# Calculated formation energy, bulk modulus, maximum zone-centre phonon frequency without LO shift and minimum optical phonon frequency for crystals of three elements

For 8 crystals of three elements, we calculated the formation energy, bulk modulus, maximum zone-centre phonon frequency without LO shift and minimum optical phonon frequency with LDA, using VASP. The results are collected in the following table.

```json
[
  {"crystal": "Cd4Te3Se", "structure": "P-43m", "formation energy (eV/atom)": -0.39, "bulk modulus (GPa)": 48.75, "max. phonon at Γ, no LO shift (cm⁻¹)": 174.19, "min. optical phonon at Γ (cm⁻¹)": 35.0},
  {"crystal": "HfPtGe", "structure": "half-Heusler", "formation energy (eV/atom)": -1.01, "bulk modulus (GPa)": 175.04, "max. phonon at Γ, no LO shift (cm⁻¹)": 187.30, "min. optical phonon at Γ (cm⁻¹)": 176.3},
  {"crystal": "ZnHgSe2", "structure": "P-4m2", "formation energy (eV/atom)": -0.41, "bulk modulus (GPa)": 63.69, "max. phonon at Γ, no LO shift (cm⁻¹)": 214.66, "min. optical phonon at Γ (cm⁻¹)": 37.8},
  {"crystal": "Zn2PdRu", "structure": "Pmm2", "formation energy (eV/atom)": -0.11, "bulk modulus (GPa)": 201.63, "max. phonon at Γ, no LO shift (cm⁻¹)": 268.65, "min. optical phonon at Γ (cm⁻¹)": 76.1},
  {"crystal": "Hg3SeS2", "structure": "P3m1", "formation energy (eV/atom)": -0.22, "bulk modulus (GPa)": 63.17, "max. phonon at Γ, no LO shift (cm⁻¹)": 281.81, "min. optical phonon at Γ (cm⁻¹)": 21.0},
  {"crystal": "Al3As2P", "structure": "I-4m2", "formation energy (eV/atom)": -0.51, "bulk modulus (GPa)": 79.89, "max. phonon at Γ, no LO shift (cm⁻¹)": 428.09, "min. optical phonon at Γ (cm⁻¹)": 89.6},
  {"crystal": "Mg2ZnO3", "structure": "P-3m1", "formation energy (eV/atom)": -2.63, "bulk modulus (GPa)": 186.27, "max. phonon at Γ, no LO shift (cm⁻¹)": 634.22, "min. optical phonon at Γ (cm⁻¹)": 148.5},
  {"crystal": "ScInO3", "structure": "R3c", "formation energy (eV/atom)": -2.91, "bulk modulus (GPa)": 189.44, "max. phonon at Γ, no LO shift (cm⁻¹)": 642.72, "min. optical phonon at Γ (cm⁻¹)": 146.4}
]
```

The formation energy and the minimum optical phonon frequency tend to move in opposite directions: where the formation energy is higher, the minimum optical phonon frequency is usually lower. An exception: HfPtGe has a formation energy of −1.01 eV/atom and ScInO3 one of −2.91 eV/atom, so the formation energy of HfPtGe is higher. Even so, the minimum optical phonon frequency of HfPtGe (176.3 cm⁻¹) is higher than that of ScInO3 (146.4 cm⁻¹). Looking at the formation energy column, the values range from −2.91 eV/atom for ScInO3 up to −0.11 eV/atom for Zn2PdRu. Averaged over the 3 crystals that contain selenium, the formation energy is −0.34 eV/atom. For the remaining crystals the mean is −1.43 eV/atom.